The Fermi velocities of crystals of three elements from calculation

Gathered in the table are 12 crystals of three elements, together with their Fermi velocities as calculated with SIESTA using vdW-DF-cx. The crystal structures used here had previously been relaxed with PBEsol. The mean atomic mass requires no calculation, since it is fixed by the formula of each crystal.

```
crystal  structure  mean Fermi velocity (×10⁵ m/s)  mean atomic mass (u)
ZrVSi2        Pmmm                             3.8                    50
Al2NiRu     P4/mmm                             5.3                    53
CoRuSi2     P4/mmm                             3.9                    54
VNiCu         Imm2                             3.6                    58
FeCo2Ge    Heusler                             2.3                    62
ScNi2Sn    Heusler                             3.7                    70
TiTaSi2      P-6m2                             6.6                    71
Al2FeIr    Heusler                             4.0                    76
CuBiO2        P4mm                             5.4                    76
ZrWSi2        Pmmm                             5.5                    83
CoNiPt2       Cmmm                             3.0                   127
RhIr2Mo       P3m1                             4.5                   146
```

Of the crystals in the table, TiTaSi2 has the highest Fermi velocity, at 6.6 ×10⁵ m/s, while FeCo2Ge has the lowest, at 2.3 ×10⁵ m/s. Knowing the Fermi velocity of a crystal in this set says little about its mean atomic mass, since the two vary without any evident pattern. A mean Fermi velocity of 3.1 ×10⁵ m/s is found for the 3 crystals that contain cobalt, whereas the others reach an average of 4.7 ×10⁵ m/s.